The formation energy, estimated Vickers hardness and lattice parameter c shown in the table for 8 crystals of space group Cm that contain phosphorus are not measured but computed, using PBEsol as implemented in Quantum ESPRESSO.

```
crystal    formation energy (eV/atom)  estimated Vickers hardness (GPa)  c (Å)
AlGa2AsP2                      -0.422                               7.1  5.518
Al6SbAs4P                      -0.390                               5.8  7.002
Al4As3P                        -0.463                               6.0  6.873
AlGa2P2N                       -0.466                               9.0  5.072
AlGa2SbP2                      -0.314                               6.4  5.665
In3SbAsP                       -0.135                               3.9  6.153
Al3SbAsP                       -0.350                               5.6  5.756
AlIn2AsP2                      -0.300                               5.2  5.800
```

A general trend links the two properties, in that a higher formation energy usually comes with a lower estimated Vickers hardness. A counterexample is provided by AlGa2SbP2, whose formation energy of -0.314 eV/atom is higher than the -0.390 eV/atom of Al6SbAs4P, while its estimated Vickers hardness (6.4 GPa) is nevertheless higher than the 5.8 GPa of Al6SbAs4P. Grouping the table in two, the 3 crystals that contain gallium reach a mean estimated Vickers hardness of 7.5 GPa, and the other crystals one of 5.3 GPa.